## The volume per atom and formation energy of crystals that contain phosphorus

We computed the volume per atom and formation energy of 8 crystals that contain phosphorus at the PBEsol level in GPAW, and the table gathers the values. The mean atomic mass needs no calculation beyond the formula of each crystal.

\begin{tabular}{lrrr}
\hline
crystal & volume per atom (Å³) & formation energy (eV/atom) & mean atomic mass (u) \\
\hline
BaSnPCl (R3m) & 30.7 & -1.1666 & 81 \\
In3AsP2 (Cm) & 26.1 & -0.2063 & 80 \\
Nb3AsP2 (Cm) & 16.1 & -0.9893 & 69 \\
AlIn2AsP2 (Cm) & 24.4 & -0.3001 & 66 \\
Sr2Ca2AsPBr2 (I4/mmm) & 27.9 & -1.5296 & 65 \\
Al5BiP4 (I-4) & 22.3 & -0.4047 & 47 \\
CuP2 (P2\_1/c) & 15.7 & -0.1553 & 42 \\
NiPO3 (R3m) & 11.4 & -1.0029 & 28 \\
\hline
\end{tabular}

Broadly, where the mean atomic mass is higher, the volume per atom is larger too. Nb3AsP2 and Sr2Ca2AsPBr2 run against this pattern. Nb3AsP2 has the higher mean atomic mass (69 u vs. 65 u), and still its volume per atom, 16.1 Å³, is smaller than the 27.9 Å³ found for Sr2Ca2AsPBr2. BaSnPCl has the largest volume per atom in the table, at 30.7 Å³, and NiPO3 has the smallest volume per atom, at 11.4 Å³.

These results say nothing about whether every crystal here can be made. Some are known only from calculations.